Minimum direct gaps of crystals of space group C2/m

The following table contains minimum direct gaps for 9 crystals of space group C2/m. The values were calculated with GPAW 26.7.0 at the LDA level. All crystal structures had first been relaxed with r2SCAN before the values were calculated. Unlike the other values, the mean atomic mass follows from the chemical formula.

| crystal | minimum direct gap (eV) | mean atomic mass (u) |
|---|---|---|
| Y2Sc2AlN5 | 1.016 | 36.5 |
| Li2ScSbS4 | 1.343 | 38.6 |
| ScGa2In3N6 | 1.503 | 51.1 |
| Al2Sn2O7 | 1.663 | 36.7 |
| Li2ScBiS4 | 1.714 | 49.5 |
| Li2ScAsS4 | 1.778 | 32.7 |
| MgZnSiO4 | 3.331 | 26.0 |
| CaH2CClO3 | 3.604 | 17.2 |
| YAl3O6 | 4.560 | 26.6 |

Where the minimum direct gap is larger, the mean atomic mass is, as a rule, lower. An exception is formed by Li2ScBiS4 and Y2Sc2AlN5: the minimum direct gap of Li2ScBiS4 (1.714 eV) is larger than that of Y2Sc2AlN5 (1.016 eV), yet its mean atomic mass (49.5 u) is higher than that of Y2Sc2AlN5 (36.5 u). Of all entries, the minimum direct gap is largest for YAl3O6 (4.560 eV) and smallest for Y2Sc2AlN5 (1.016 eV). The series Li2ScAsS4 1.778 eV, Li2ScSbS4 1.343 eV, Li2ScBiS4 1.714 eV differs only in one element, taken successively further down its group. No steady trend in the minimum direct gap is seen.